# Crystals of space group P3m1 that contain germanium: band gaps

The table lists 10 crystals of space group P3m1 that contain germanium together with their band gaps, calculated with PBE in CP2K 2026.2. The crystal structures had previously been relaxed with r2SCAN. No calculation enters the mean atomic mass, which is given by the formula of each crystal. Band gaps calculated with PBE are usually smaller than measured ones.

| crystal | band gap (eV) | mean atomic mass (u) |
|---|---|---|
| Ge2SnTe2Se | 0.439 | 99.7 |
| Ge7C | 0.000 | 65.1 |
| Si2GeSn | 0.000 | 61.9 |
| SiGe | 0.492 | 50.4 |
| SiGeSn4O8 | 1.354 | 50.3 |
| Si2GePbO8 | 1.337 | 38.7 |
| WSi2GeO8 | 0.000 | 36.7 |
| Si2GeSnO8 | 2.998 | 31.3 |
| ZrSi2GeO8 | 4.082 | 29.0 |
| Si7GeC8 | 1.943 | 22.8 |

The band gap and the mean atomic mass tend to move in opposite directions across the table. The tendency does not hold for SiGe and WSi2GeO8. With a band gap of 0.492 eV, SiGe exceeds WSi2GeO8 (0.000 eV), but the mean atomic mass of SiGe, 50.4 u, is higher than that of WSi2GeO8, 36.7 u. Another case of this kind concerns Ge2SnTe2Se and Si2GeSn. Although the band gap of Ge2SnTe2Se (0.439 eV) is larger than that of Si2GeSn (0.000 eV), the mean atomic mass of Ge2SnTe2Se, 99.7 u, is higher than the 61.9 u found for Si2GeSn.